Crystals of two elements: calculated maximum zone-centre phonon frequency without LO shift, shear modulus, longitudinal speed of sound and density

This table collects the maximum zone-centre phonon frequency without LO shift, shear modulus, longitudinal speed of sound and density of 9 crystals of two elements. Each value was calculated in the unnamed code with HISS.

| crystal | structure | max. phonon at Γ, no LO shift (cm⁻¹) | shear modulus (GPa) | longitudinal speed of sound (km/s) | density (g/cm³) |
|---|---|---|---|---|---|
| Pt3Re | I4/mmm | 204.2 | 164 | 5.075 | 21.94 |
| NiSi2 | fluorite | 346.7 | 59 | 7.149 | 4.99 |
| Al2Co | antifluorite | 340.8 | 53 | 6.862 | 4.35 |
| NbAu3 | P4/mmm | 202.4 | 49 | 3.786 | 16.36 |
| Zn2Si | antifluorite | 236.8 | 39 | 5.074 | 5.20 |
| In2Rh | antifluorite | 168.0 | 33 | 4.187 | 8.87 |
| Au3N | ReO3 type | 495.1 | 32 | 3.483 | 12.96 |
| Cd2Si | antifluorite | 182.7 | 28 | 3.996 | 6.38 |
| In2Pd | antifluorite | 153.2 | 28 | 3.847 | 8.60 |

Pt3Re and Zn2Si have nearly the same longitudinal speed of sound, 5.075 km/s and 5.074 km/s, but clearly different values of shear modulus, 164 GPa and 39 GPa. A crystal with a higher longitudinal speed of sound usually also has a higher shear modulus, with some exceptions. The comparison of In2Rh with NbAu3 departs from the trend: the longitudinal speed of sound is 4.187 km/s for In2Rh and 3.786 km/s for NbAu3, but the shear modulus is 33 GPa and 49 GPa, so In2Rh has the lower value.